This table holds formation energy and minimum optical phonon frequency of 11 crystals of space group R3m that contain oxygen, all worked out by calculation in the unnamed code with PBEsol.

```
crystal    formation energy (eV/atom)  min. optical phonon at Γ (cm⁻¹)
Si3CO8                         −2.242                          −206.90
BaSrZr2O6                      −3.350                          −142.45
Zn4Se3O                        −0.716                           −43.72
HgO                            −0.226                            16.53
CdO                            −1.012                            32.51
Fe3PO7                         −1.476                            49.98
ZnO                            −1.467                            56.08
AlCuO2                         −1.660                            57.58
GaCuO2                         −1.087                            67.26
Hf2CO                          −1.377                            75.06
MgAlInO4                       −2.455                           117.60
```

The minimum optical phonon frequency and the formation energy show no obvious connection here. In the series ZnO 56.08 cm⁻¹, CdO 32.51 cm⁻¹, HgO 16.53 cm⁻¹, one element moves down a group and the minimum optical phonon frequency falls at each step. MgAlInO4 has the highest minimum optical phonon frequency in the table, at 117.60 cm⁻¹, and Si3CO8 the lowest, at −206.90 cm⁻¹. Frequencies below zero in the table are imaginary. They show that this form of the structure is not stable.